### Calculated Poisson's ratio and formation energy of crystals that contain molybdenum

The table lists the Poisson's ratio and formation energy of 10 crystals that contain molybdenum. All values were calculated with SevenNet-l3i5 in SevenNet.

| crystal | Poisson's ratio | formation energy (eV/atom) |
|---|---|---|
| TaWMo2As2P2 (Pmm2) | 0.32 | −0.4935 |
| TiTa2Mo2C5 (I4/mmm) | 0.32 | −0.4260 |
| Ta2Mo2CN (I-4m2) | 0.34 | −0.4218 |
| TaWMo2As4 (Pmm2) | 0.32 | −0.2305 |
| TiNiMo2Ge8 (Pm) | 0.38 | −0.1816 |
| CrMoSiC (R3m) | 0.39 | −0.1593 |
| NbCo6Mo (P-6m2) | 0.39 | −0.1494 |
| CrAlMo (I4mm) | 0.35 | −0.1246 |
| TaNbMo2 (P2/m) | 0.41 | −0.1193 |
| CoRu3Mo2 (Cm) | 0.40 | 0.0226 |

Ordering the crystals by rising formation energy puts them roughly in order of rising Poisson's ratio too. CrAlMo and CrMoSiC are an exception. CrAlMo has a higher formation energy than CrMoSiC (−0.1246 eV/atom and −0.1593 eV/atom), but a lower Poisson's ratio (0.35 and 0.39). Averaged over the 5 crystals that contain tantalum, the formation energy is −0.3382 eV/atom. For the others it is −0.1185 eV/atom.